Table of surface energy and band gap for films with (11-20) faces

Listed below are the surface energy and band gap of 13 films with (11-20) faces. All values were calculated with PBEsol in PySCF.

```json
[
  {"crystal": "AgInTe2(11-20)", "crystal structure": "P3m1", "film": "4.6 Å", "surface energy (J/m²)": 0.2, "band gap (eV)": 1.676},
  {"crystal": "Cd5Te4Se(11-20)", "crystal structure": "R3m", "film": "6.8 Å", "surface energy (J/m²)": 0.3, "band gap (eV)": 1.548},
  {"crystal": "AlBAs2(11-20)", "crystal structure": "R3m", "film": "3.7 Å", "surface energy (J/m²)": 0.5, "band gap (eV)": 1.450},
  {"crystal": "InAuTe2(11-20)", "crystal structure": "P3m1", "film": "4.5 Å", "surface energy (J/m²)": 0.2, "band gap (eV)": 1.411},
  {"crystal": "InAlSb2(11-20)", "crystal structure": "R3m", "film": "4.5 Å", "surface energy (J/m²)": 0.4, "band gap (eV)": 1.211},
  {"crystal": "YHSe(11-20)", "crystal structure": "P-6m2", "film": "5.7 Å", "surface energy (J/m²)": 1.3, "band gap (eV)": 1.127},
  {"crystal": "HgTe(11-20)", "crystal structure": "wurtzite", "film": "11.5 Å", "surface energy (J/m²)": 0.1, "band gap (eV)": 0.862},
  {"crystal": "Al2TeC(11-20)", "crystal structure": "R3m", "film": "7.3 Å", "surface energy (J/m²)": 0.6, "band gap (eV)": 0.709},
  {"crystal": "NbWMo(11-20)", "crystal structure": "P3m1", "film": "11.2 Å", "surface energy (J/m²)": 3.2, "band gap (eV)": 0.000},
  {"crystal": "AlAg(11-20)", "crystal structure": "R-3m", "film": "4.4 Å", "surface energy (J/m²)": 1.2, "band gap (eV)": 0.000},
  {"crystal": "SiGe2Pb(11-20)", "crystal structure": "R3m", "film": "8.3 Å", "surface energy (J/m²)": 0.7, "band gap (eV)": 0.000},
  {"crystal": "TaAs(11-20)", "crystal structure": "WC type", "film": "8.4 Å", "surface energy (J/m²)": 2.2, "band gap (eV)": 0.000},
  {"crystal": "Bi(11-20)", "crystal structure": "R-3m", "film": "18.1 Å", "surface energy (J/m²)": 0.6, "band gap (eV)": 0.000}
]
```

The surface energy is highest for NbWMo(11-20) (3.2 J/m²) and lowest for HgTe(11-20) (0.1 J/m²). The crystals with a higher surface energy mostly have a smaller band gap. Against this tendency, AlBAs2(11-20) has a higher surface energy than HgTe(11-20) (0.5 J/m² and 0.1 J/m²) and still a larger band gap (1.450 eV and 0.862 eV). Averaged over the 5 crystals that contain tellurium, the surface energy is 0.3 J/m². The remaining crystals average 1.3 J/m².